### Crystals that contain vanadium: maximum zone-centre phonon frequency without LO shift, minimum optical phonon frequency, maximum atomic spin moment and mean nearest-neighbour distance

This table holds maximum zone-centre phonon frequency without LO shift, minimum optical phonon frequency, maximum atomic spin moment and mean nearest-neighbour distance of 6 crystals that contain vanadium. None of it is measured. I calculated everything with LDA in the unnamed plane-wave code.

```
crystal    structure  max. phonon at Γ, no LO shift (cm⁻¹)  min. optical phonon at Γ (cm⁻¹)  max. spin moment of an atom (μB)  mean nearest-neighbour distance (Å)
V4FeCuO12        P-1                                966.69                           −60.17                             3.386                               1.7203
RbVMnO6         Imma                                843.10                          −466.05                             0.813                               1.9230
La2TiVO6       Fm-3m                                754.81                          −131.28                             0.668                               2.0727
Ba3VO5        I4/mcm                                727.53                           −63.14                             0.553                               2.1677
V4Co7Ge6       Im-3m                                352.08                            20.19                             0.732                               2.3798
VTe2       CdI2 type                                303.73                           112.94                             0.247                               2.6403
```

The maximum atomic spin moment and the mean nearest-neighbour distance tend to move in opposite directions here. V4Co7Ge6 and La2TiVO6 go against this. V4Co7Ge6 has the larger maximum atomic spin moment (0.732 μB against 0.668 μB), yet its mean nearest-neighbour distance is larger: 2.3798 Å against 2.0727 Å. V4FeCuO12 has the largest maximum atomic spin moment in the table, 3.386 μB. VTe2 has the smallest, 0.247 μB. Reading the table: a minus sign marks an imaginary frequency. I treat that as a sign that this form of the structure is unstable. Calculations of this kind do not show whether all of these crystals can be made. Some exist only on paper.